The table below lists the transverse speed of sound and mean nearest-neighbour distance of 10 crystals of four elements, all calculated with PET-OMat-S in UPET.

```
crystal              transverse speed of sound (km/s)  mean nearest-neighbour distance (Å)
Cu6HS2Cl (C2)                                    1.73                                 1.96
Hf5TiCr2N8 (I4/mmm)                              3.48                                 2.16
Ba2TaRuO6 (P4/mmm)                               3.34                                 2.17
Co3Mo3Si2Ge2 (Pm)                                2.87                                 2.33
Ga3SbAsP (Cm)                                    2.77                                 2.46
Al3Ga3SbAs5 (P3m1)                               2.93                                 2.51
Hf3Co3Si2Ge (P-6)                                2.87                                 2.51
Li2AlGaGe2 (Ima2)                                3.51                                 2.60
Ga3In3Sb5As (Cm)                                 2.05                                 2.68
Rb4MoSe3S (R3m)                                  1.37                                 2.86
```

The highest transverse speed of sound here belongs to Li2AlGaGe2, at 3.51 km/s. The lowest transverse speed of sound belongs to Rb4MoSe3S, at 1.37 km/s. Comparing the transverse speed of sound with the mean nearest-neighbour distance across the table, there is no clear pattern. Compare Hf5TiCr2N8 (transverse speed of sound 3.48 km/s, mean nearest-neighbour distance 2.16 Å) with Li2AlGaGe2 (transverse speed of sound 3.51 km/s, mean nearest-neighbour distance 2.60 Å): close in the first, clearly apart in the second.